Table of density and volume per atom for crystals that contain tin

Calculated values of the density and volume per atom follow for 10 crystals that contain tin. The method is PET-MAD-S 1.6, and the program is UPET 0.3.1. Unlike the other columns, the mean atomic mass is fixed by the chemical formula.

| crystal | structure | mean atomic mass (u) | density (g/cm³) | volume per atom (Å³) |
|---|---|---|---|---|
| Cd2Ag4GeSnS8 | Pm | 69.01 | 4.8 | 23.755 |
| Ni3Sn | P6_3/mmc | 73.70 | 9.8 | 12.531 |
| TiMo2SnSe8 | C2/m | 82.52 | 5.8 | 23.581 |
| Cd2Sn2BiSb3 | C2 | 129.56 | 6.0 | 35.647 |
| Si4Sn | Imma | 46.21 | 3.4 | 22.767 |
| Mo6SnS8 | R-3 | 63.39 | 5.6 | 18.931 |
| Si2Sn | antifluorite | 58.29 | 4.3 | 22.710 |
| Si3SnC4 | P3m1 | 31.38 | 4.4 | 11.761 |
| SnS2 | Pa-3 | 60.94 | 4.8 | 21.216 |
| GeSn4Te3S2 | I4mm | 99.44 | 5.7 | 28.911 |

A larger volume per atom generally goes with a higher mean atomic mass. An exception: Si4Sn, with a larger volume per atom than Ni3Sn (22.767 Å³ against 12.531 Å³), has a mean atomic mass of 46.21 u, which is lower than the 73.70 u of Ni3Sn.

Si2Sn and Mo6SnS8 deviate too: the larger volume per atom belongs to Si2Sn (22.710 Å³, against 18.931 Å³ for Mo6SnS8), but so does the lower mean atomic mass (58.29 u, against 63.39 u). The largest volume per atom belongs to Cd2Sn2BiSb3 (35.647 Å³), the smallest volume per atom to Si3SnC4 (11.761 Å³).